The table below lists the maximum atomic spin moment and formation energy of 14 crystals that contain vanadium, calculated with PBE+U in VASP.

| crystal | max. spin moment of an atom (μB) | formation energy (eV/atom) |
|---|---|---|
| CsBa2V3O10 (P4/mmm) | 0.0 | −2.630 |
| NaV6O15F (Amm2) | 0.0 | −2.223 |
| Rb2VMo3O12 (C2) | 1.0 | −2.208 |
| SrVGeO5 (C2/c) | 1.0 | −2.668 |
| LaV5O12 (R-3m) | 1.1 | −2.440 |
| K2V6O13 (C2/m) | 1.2 | −2.458 |
| VNiAgO4 (Pnma) | 1.8 | −1.606 |
| LaVF6 (Cmme) | 1.9 | −3.726 |
| KNa2VF6 (I4/mmm) | 1.9 | −2.970 |
| VOF (P2_1) | 2.0 | −2.850 |
| Li4V3Co3O12 (F222) | 2.6 | −2.025 |
| Ta2V2Zn2O9 (P-3c1) | 2.6 | −2.613 |
| VCrO3 (R3c) | 2.9 | −2.438 |
| VFe3P4O16 (Pm) | 4.3 | −2.418 |

Knowing the maximum atomic spin moment of a crystal here tells you little about its formation energy.